# The density and volume per atom of elemental crystals

My calculations with BLYP+D3(BJ) in VASP gave the density and volume per atom of the 11 elemental crystals shown in the table.

| crystal | structure | density (g/cm³) | volume per atom (Å³) |
|---|---|---|---|
| Rb | P6_3/mmc | 1.69 | 84.0 |
| Mg | P6_3/mmc | 1.96 | 20.6 |
| Ge | P6_3/mmc | 5.12 | 23.6 |
| As | R-3m | 5.76 | 21.6 |
| Ge | Cmmm | 6.23 | 19.4 |
| Ge | I4_1/amd | 6.28 | 19.2 |
| In | bcc | 7.00 | 27.2 |
| Ag | bcc | 10.47 | 17.1 |
| Hf | bcc | 14.11 | 21.0 |
| W | fcc | 18.89 | 16.2 |
| Pt | fcc | 20.95 | 15.5 |

At the top of the range for volume per atom is Rb with 84.0 Å³, and at the bottom is Pt with 15.5 Å³. As far as I can see, the density tends to be lower where the volume per atom is larger, with some exceptions.

I noticed at least one case that does not fit. With 27.2 Å³, the volume per atom of In is larger than the 20.6 Å³ of Mg, but the density of In is higher, at 7.00 g/cm³ against 1.96 g/cm³. The higher density of In compared with Mg comes from its heavier atoms, 114.8 u on average against 24.3 u. This more than makes up for its larger volume per atom, since density is mean atomic mass over volume per atom. Although the volume per atom of Mg (20.6 Å³) hardly differs from that of Hf (21.0 Å³), the density is 1.96 g/cm³ in one case and 14.11 g/cm³ in the other.